A table of birefringence, minimum direct gap and electronic permittivity for crystals that contain titanium

Collected here are 8 crystals that contain titanium together with their birefringence, minimum direct gap and electronic permittivity, as calculated in the unnamed plane-wave code with r2SCAN.

| crystal | structure | birefringence, extraordinary less ordinary index | minimum direct gap (eV) | electronic relative permittivity |
|---|---|---|---|---|
| BaTiF6 | R-3m | 0.04 | 5.2 | 2.530 |
| TiGeO4 | I-4m2 | 0.02 | 3.1 | 4.857 |
| BaTiO3 | P4mm | -0.15 | 2.7 | 5.456 |
| HfTiO4 | I-4m2 | -0.12 | 2.9 | 4.941 |
| BaTiO3 | cubic perovskite | 0.00 | 2.3 | 6.044 |
| MgTiO3 | R3c | -0.11 | 4.1 | 4.691 |
| TiGeO4 | P6_3mc | 0.00 | 4.9 | 2.516 |
| SrTiO3 | R3c | -0.03 | 2.5 | 5.489 |

Of the crystals in the table, BaTiF6 has the largest minimum direct gap, at 5.2 eV, while BaTiO3 (cubic perovskite) has the smallest, at 2.3 eV. The minimum direct gap and the electronic permittivity largely run against each other: a larger minimum direct gap usually comes with a lower electronic permittivity. One exception is BaTiF6, which has a larger minimum direct gap than TiGeO4 (P6_3mc) (5.2 eV against 4.9 eV) but a higher electronic permittivity (2.530 against 2.516).